Calculated lattice parameter c and band gap of crystals of space group P3m1 that contain arsenic

This table gives calculated lattice parameter c and band gap for 8 crystals of space group P3m1 that contain arsenic. The calculations used r2SCAN+D4 and were run in VASP.

| crystal | c (Å) | band gap (eV) |
|---|---|---|
| Al2SbAs | 6.881 | 0.79 |
| GaAlAs2 | 6.564 | 1.25 |
| In2SbAs | 7.338 | 0.00 |
| Al3AsPN | 9.055 | 0.00 |
| Ga2SbAs | 6.851 | 0.00 |
| Ga2AsP | 6.431 | 1.29 |
| AlGa2As3 | 9.783 | 1.32 |
| In2AsP | 6.943 | 0.59 |

Knowing the lattice parameter c of a crystal in this table gives little indication of its band gap. A mean band gap of 0.26 eV is found for the 3 crystals that contain antimony, against 0.89 eV for all others in the table.